# Table of transverse speed of sound, elastic constant C12, elastic constant C11 and Young's modulus for crystals that contain arsenic

This table holds transverse speed of sound, elastic constant C12, elastic constant C11 and Young's modulus for 10 crystals that contain arsenic, each obtained from MACE-MPA-0 calculations run in MACE 0.3.16.

| crystal | structure | transverse speed of sound (km/s) | C12 (GPa) | C11 (GPa) | Young's modulus (GPa) |
|---|---|---|---|---|---|
| Al2Ga3Sb3As2 | R3m | 2.36 | 35.3 | 94 | 67.93 |
| Al2GaIn3As6 | P-4m2 | 2.31 | 25.9 | 103 | 67.27 |
| In5As4P | I-4m2 | 2.07 | 28.4 | 92 | 58.53 |
| TiMnSbAs | P3m1 | 2.70 | 29.5 | 119 | 116.54 |
| MgHgGe2As4 | I-4 | 1.81 | 48.4 | 74 | 47.03 |
| AlAs | wurtzite | 3.10 | 66.2 | 133 | 91.17 |
| Na6BiAs | P4/mmm | 1.67 | 1.7 | 45 | 24.89 |
| Ga6As3P2N | P3m1 | 2.47 | 64.3 | 109 | 77.76 |
| PtAs2 | Pa-3 | 2.62 | 81.2 | 262 | 183.26 |
| CoCuSbAs | P3m1 | 2.07 | 86.5 | 163 | 92.39 |

Where the transverse speed of sound is higher, the Young's modulus is usually higher too. Al2Ga3Sb3As2 and CoCuSbAs go against this: Al2Ga3Sb3As2 has the higher transverse speed of sound (2.36 km/s against 2.07 km/s), yet its Young's modulus is lower, 67.93 GPa against 92.39 GPa. 3 entries contain aluminium. Their transverse speed of sound averages 2.59 km/s, compared with 2.20 km/s for the others. The transverse speed of sound is highest for AlAs at 3.10 km/s and lowest for Na6BiAs at 1.67 km/s.